### Results table: ionisation energy, minimum direct gap and electron affinity of films that contain silver

For 10 films that contain silver, the ionisation energy, minimum direct gap and electron affinity were calculated in VASP at the LDA level and are listed below. The crystal structures had been relaxed with r2SCAN before these calculations.

```
crystal         crystal structure                     film  ionisation energy (eV)  minimum direct gap (eV)  electron affinity (eV)
LiAgCl2(10-10)               R-3m                    5.4 Å                    6.20                    2.216                     4.0
NaAgCl2(001)                    –  11 Å, Na at the surface                    5.01                    2.972                     3.4
AgCl(001)                       –  11 Å, Ag at the surface                    5.86                    2.033                     5.0
CuAgCl2(001)                    –  11 Å, Cu at the surface                    5.61                    0.845                     5.3
CsAgCl2(001)                 Cmcm                    5.5 Å                    5.74                    2.703                     3.0
TlAgTe(010)                  Pnma                    9.7 Å                    4.75                    0.933                     3.9
TlAgSe(010)                  Pnma                   11.5 Å                    5.06                    1.011                     4.1
InAgS2(010)                Pna2_1                   12.3 Å                    6.01                    0.966                     5.0
Ag2S3(100)                   Fdd2                   15.0 Å                    5.52                    0.908                     4.7
InAgSe2(110)                I-42d                    6.4 Å                    5.89                    1.306                     4.6
```

The largest minimum direct gap in the table belongs to NaAgCl2(001) (2.972 eV), the smallest to CuAgCl2(001) (0.845 eV). By and large, minimum direct gap decreases as electron affinity increases across these crystals. Compare AgCl(001) with TlAgTe(010). The electron affinity of AgCl(001) is larger (5.0 eV against 3.9 eV), yet its minimum direct gap (2.033 eV) is larger than that of TlAgTe(010) (0.933 eV). Of the crystals in the table, 5 contain chlorine. Their mean minimum direct gap is 2.154 eV, compared with 1.025 eV for the remainder.